### Calculated band gap and ionisation energy of films that contain magnesium

Values of band gap and ionisation energy are given for 11 films that contain magnesium. All were calculated with LDA in GPAW. The crystal structures were relaxed beforehand with PBE.

```
crystal,crystal structure,film,band gap (eV),ionisation energy (eV)
MgTe(10-10),wurtzite,16.0 Å,2.2,6.099
MgCdSeS(11-20),P3m1,8.4 Å,2.0,6.282
MgCdTe2(11-20),R3m,7.0 Å,1.8,5.711
MgZnO2(11-20),R3m,4.9 Å,1.9,5.877
Mg3TeSeS(11-20),P3m1,8.6 Å,2.1,5.917
MgSnS2(110),P4/mmm,5.6 Å,0.8,4.303
Mg5CdO6(100),C2/m,9.2 Å,0.9,4.793
MgZnSe2(10-10),P6_3mc,3.6 Å,2.4,6.255
Mg4Te3Se(11-20),P3m1,11.3 Å,2.3,6.091
MgCd2Te2Se(11-20),P3m1,9.1 Å,1.5,5.761
Na2MgZnSb2(100),–,"9 Å, Mg at the surface",0.3,3.668
```

Across the table, the band gap ranges from 0.3 eV for Na2MgZnSb2(100) to 2.4 eV for MgZnSe2(10-10). The table shows a tendency for the ionisation energy to be higher in crystals whose band gap is larger. Against the trend, Mg4Te3Se(11-20), although its band gap (2.3 eV) is larger than that of MgCdSeS(11-20) (2.0 eV), has an ionisation energy of 6.091 eV, which is lower than the 6.282 eV of MgCdSeS(11-20). Averaged over the 5 crystals that contain selenium, the band gap is 2.1 eV. Over the others it is 1.3 eV.